Calculated minimum direct gap and lattice parameter a of crystals with the half-Heusler structure

For 8 crystals with the half-Heusler structure, the minimum direct gap and lattice parameter a were computed with LAK using VASP, and the results are given in the table.

| crystal | minimum direct gap (eV) | a (Å) |
|---|---|---|
| NaZnAs | 0.666 | 6.31 |
| HfAlAu | 1.195 | 6.29 |
| HfNiSn | 1.596 | 6.16 |
| TiNiSi | 1.715 | 5.60 |
| TiPtGe | 2.015 | 6.00 |
| TiPtSi | 2.120 | 5.90 |
| TaRuSb | 2.225 | 6.22 |
| LiMgN | 3.417 | 4.96 |

There is a general tendency for the minimum direct gap to be smaller when the lattice parameter a is larger. The tendency does not hold for TaRuSb and TiNiSi: TaRuSb has the larger lattice parameter a of the two, 6.22 Å against 5.60 Å, but its minimum direct gap, 2.225 eV, is larger than that of TiNiSi, 1.715 eV. The largest lattice parameter a belongs to NaZnAs (6.31 Å), the smallest to LiMgN (4.96 Å).